Listed here are 11 point defects in crystals that contain silicon together with their change in volume per atom and substitution energy. The values come from PET-OMat-S calculations run in UPET.

```
crystal,crystal structure,defect,change in volume (%),substitution energy (eV)
CoNi3Si8,Pm-3m,"Au-doped, cell of 24 atoms",4.148,2.24
CoPdIr2Si8,Cmmm,"Pt-doped, cell of 24 atoms",0.396,0.08
Pd2Si,P-62m,"Zn-doped, cell of 27 atoms",0.046,1.28
SiGe4Sn3,P-43m,"B-doped, cell of 32 atoms",-4.914,0.98
SnSiO4,Cmmm,"Bi-doped, cell of 24 atoms",3.928,3.24
Pt3IrSi4,Pm,"Zn-doped, cell of 32 atoms",0.346,0.55
TiSi,Cmmm,"V-doped, +1.2% biaxial strain in the (100) plane, cell of 32 atoms",-0.637,0.54
LiInSi2O6,C2/c,"Al-doped, cell of 40 atoms",1.379,1.64
TiSiC2,Cm,"As-doped, cell of 40 atoms",3.087,1.81
SiC,P6_3mc,"B-doped, −1.6% biaxial strain in the (0001) plane, cell of 32 atoms",0.805,2.17
Fe5SiB2,I4/mcm,"Ni-doped, cell of 32 atoms",-0.084,0.21
```

The substitution energy is highest for Bi-doped SnSiO4 and lowest for Pt-doped CoPdIr2Si8, with values of 3.24 eV and 0.08 eV. As a rule, the change in volume per atom is larger where the substitution energy is higher, though the trend is not strict. Compare B-doped SiGe4Sn3 with Pt-doped CoPdIr2Si8: the substitution energy is 0.98 eV for B-doped SiGe4Sn3 and 0.08 eV for Pt-doped CoPdIr2Si8, so B-doped SiGe4Sn3 has the higher substitution energy. Its change in volume per atom, however, is smaller, -4.914 % against 0.396 %.

All defects are taken as neutral. Their energies refer to atoms exchanged with the pure elements.